We calculated the change in volume per atom and substitution energy of 8 point defects in crystals that contain magnesium with PET-MAD-S 1.6 in UPET 0.3.1. The results are collected in the table.

\begin{tabular}{lrrrr}
\hline
crystal & crystal structure & defect & change in volume (\%) & substitution energy (eV) \\
\hline
MgZn2CdO4 & Pmm2 & In-doped, −3\% biaxial strain in the (100) plane, cell of 32 atoms & -0.2 & -0.8 \\
Mg2Zn2SiGeS8 & C2/m & In-doped, cell of 28 atoms & 2.2 & -0.1 \\
Mg2Ag & I4/mmm & Cd-doped, cell of 27 atoms & -0.4 & 0.0 \\
MgIn3 & Cu3Au type & Cd-doped, cell of 32 atoms & 0.4 & 0.4 \\
MgZn4CdO6 & P3m1 & In-doped, cell of 36 atoms & 1.5 & 0.4 \\
MgGa3 & P6\_3/mmc & Al-doped, cell of 24 atoms & -0.6 & 0.7 \\
MgZn2 & P6\_3/mmc & In-doped, cell of 36 atoms & 0.7 & 0.7 \\
Mg4P2Se & P4/mmm & Sb-doped, cell of 28 atoms & 0.5 & 1.2 \\
\hline
\end{tabular}

Of the crystals listed, Sb-doped Mg4P2Se has the highest substitution energy (1.2 eV) and In-doped MgZn2CdO4 the lowest (-0.8 eV). Within this set, knowing the substitution energy of a crystal says little about its change in volume per atom. A mean substitution energy of 0.0 eV is found for the 4 crystals that contain zinc, against 0.6 eV for the remaining ones. The defects are neutral, and their energies refer to atoms exchanged with the pure elements.